For 8 crystals that contain niobium, the formation energy and volume per atom were determined by calculation. The method was PBE and the code was GPAW 26.7.0. Unlike the other columns, the mean atomic mass is determined by the formula and not by calculation.

\begin{tabular}{lrrr}
\hline
crystal & formation energy (eV/atom) & volume per atom (Å³) & mean atomic mass (u) \\
\hline
NbW3 (Cu3Au type) & 0.48 & 16.9 & 161.11 \\
TaNbGeSe (P1) & -0.43 & 17.8 & 106.36 \\
NbMo7 (Im-3m) & -0.05 & 16.0 & 95.57 \\
HfNbCN (P3m1) & -1.06 & 11.5 & 74.35 \\
TaNbMo2P4 (Amm2) & -0.82 & 15.3 & 73.71 \\
NbVSi (P3m1) & 0.04 & 16.1 & 57.31 \\
NbVP2 (Imm2) & -0.92 & 14.7 & 51.45 \\
Nb2O5 (C2/c) & -2.69 & 12.4 & 37.97 \\
\hline
\end{tabular}

On the whole, the data show a positive tendency, with a larger volume per atom mostly found alongside a higher formation energy. Comparing NbVSi with TaNbGeSe illustrates a departure from the trend. With a formation energy of 0.04 eV/atom against -0.43 eV/atom, NbVSi might be expected to follow the pattern, yet its volume per atom of 16.1 Å³ is smaller than the 17.8 Å³ found for TaNbGeSe. Values of the volume per atom range from 11.5 Å³ for HfNbCN to 17.8 Å³ for TaNbGeSe.